Below are 7 crystals of space group P2_1/c with their formation energy, density, Young's modulus and bulk modulus. All values come from SevenNet-l3i5 calculations run in SevenNet.

```json
[
  {"crystal": "YScAl2O6", "formation energy (eV/atom)": -3.09, "density (g/cm³)": 4.01, "Young's modulus (GPa)": 162, "bulk modulus (GPa)": 134},
  {"crystal": "ZrO2", "formation energy (eV/atom)": -3.35, "density (g/cm³)": 5.57, "Young's modulus (GPa)": 208, "bulk modulus (GPa)": 174},
  {"crystal": "BaSnO2", "formation energy (eV/atom)": -2.00, "density (g/cm³)": 5.80, "Young's modulus (GPa)": 51, "bulk modulus (GPa)": 43},
  {"crystal": "NbGaO4", "formation energy (eV/atom)": -2.04, "density (g/cm³)": 6.06, "Young's modulus (GPa)": 224, "bulk modulus (GPa)": 223},
  {"crystal": "Ca2TaBiO6", "formation energy (eV/atom)": -2.46, "density (g/cm³)": 6.61, "Young's modulus (GPa)": 137, "bulk modulus (GPa)": 106},
  {"crystal": "CdCoSb4", "formation energy (eV/atom)": -0.07, "density (g/cm³)": 7.46, "Young's modulus (GPa)": 43, "bulk modulus (GPa)": 64},
  {"crystal": "PdPtTe4", "formation energy (eV/atom)": -0.31, "density (g/cm³)": 8.94, "Young's modulus (GPa)": 41, "bulk modulus (GPa)": 81}
]
```

Sorting by Young's modulus roughly sorts by bulk modulus too: a higher Young's modulus mostly goes with a higher bulk modulus. The tendency does not hold for BaSnO2 and PdPtTe4. With a Young's modulus of 51 GPa against 41 GPa, BaSnO2 still has a bulk modulus of 43 GPa, which is lower than the 81 GPa of PdPtTe4. At the two ends of the bulk modulus range are NbGaO4, with 223 GPa, and BaSnO2, with 43 GPa.